## Computed elastic constant C44, Young's modulus, volume per atom and elastic constant C12 of elemental crystals

This page collects the elastic constant C44, Young's modulus, volume per atom and elastic constant C12 of 8 elemental crystals, as calculated with PBE+D3(BJ) in CP2K 2026.2.

\begin{tabular}{lrrrr}
\hline
crystal & C44 (GPa) & Young's modulus (GPa) & volume per atom (Å³) & C12 (GPa) \\
\hline
Na (bcc) & 7.16 & 9 & 34.806 & 8.07 \\
Sn (I4/mmm) & 11.72 & 32 & 27.339 & 45.49 \\
Sn (fcc) & 18.43 & 20 & 27.359 & 50.46 \\
Sn (diamond) & 27.43 & 55 & 35.980 & 27.19 \\
Se (P3\_221) & 40.02 & 50 & 24.367 & 9.41 \\
Se (P3\_121) & 40.02 & 50 & 24.304 & 9.43 \\
Ge (diamond) & 56.43 & 111 & 23.264 & 37.68 \\
C (diamond) & 579.84 & 1142 & 5.641 & 125.04 \\
\hline
\end{tabular}

On the whole, crystals with a higher elastic constant C44 also have a higher Young's modulus, though the trend is not strict. Comparing Se (P3_221) and Sn (diamond) shows an exception. The elastic constant C44 is higher for Se (P3_221) (40.02 GPa) than for Sn (diamond) (27.43 GPa). The Young's modulus, however, is lower for Se (P3_221) (50 GPa) than for Sn (diamond) (55 GPa).